Computed volume per atom and density of elemental crystals

The table lists volume per atom and density for 11 elemental crystals. All values were calculated with HSE06 in VASP.

| crystal | structure | volume per atom (Å³) | density (g/cm³) |
|---|---|---|---|
| Pb | diamond | 43.11 | 7.981 |
| Sb | hcp | 26.12 | 7.740 |
| Zr | hcp | 23.39 | 6.476 |
| Ge | Pm-3m | 19.59 | 6.156 |
| As | Cmce | 22.43 | 5.546 |
| Ti | bcc | 17.29 | 4.597 |
| Ba | Pm-3m | 60.13 | 3.792 |
| Al | hcp | 16.67 | 2.688 |
| Si | diamond | 20.07 | 2.324 |
| Rb | bcc | 94.45 | 1.503 |
| K | bcc | 76.54 | 0.848 |

The highest density belongs to Pb. The lowest belongs to K. The volume per atom and the density show no clear relation in this table. We obtain density from two quantities. One is the mean atomic mass in u. The other is the volume per atom in Å³. Their ratio, times 1.6605, gives the density in g/cm³.